### Crystals that contain gallium: elastic constant C44, Debye temperature, basal-plane lattice thermal conductivity at 300 K and Poisson's ratio

For 8 crystals that contain gallium, elastic constant C44, Debye temperature, basal-plane lattice thermal conductivity at 300 K and Poisson's ratio were calculated with r2SCAN using the unnamed plane-wave code. The results are given below. It cannot be concluded from these calculations that all of these crystals can be made. Some exist only on paper.

```
crystal,structure,C44 (GPa),elastic Debye temperature (K),basal-plane lattice thermal conductivity at 300 K (W/(m K)),Poisson's ratio
ScGaIn2O6,P-6m2,82,501,14,0.3265
GaInO3,R32,73,511,9,0.3228
AlGaIn4N6,P3m1,56,447,61,0.3131
Ga3SbAs2,I-4m2,52,316,26,0.2328
GaAs,wurtzite,39,348,39,0.2314
Al2GaInSb4,P-4m2,38,261,22,0.2586
Al3GaIn2Sb6,P3m1,23,252,18,0.2637
GaAgSe2,I-42d,21,201,1,0.3642
```

In general, where the Poisson's ratio is higher, the basal-plane lattice thermal conductivity at 300 K is lower. The tendency does not hold for AlGaIn4N6 compared with Ga3SbAs2. Although the Poisson's ratio of AlGaIn4N6 is higher (0.3131 against 0.2328), its basal-plane lattice thermal conductivity at 300 K, 61 W/(m K), is higher than the 26 W/(m K) of Ga3SbAs2. Basal-plane lattice thermal conductivity at 300 K ranges from 1 W/(m K) for GaAgSe2 to 61 W/(m K) for AlGaIn4N6.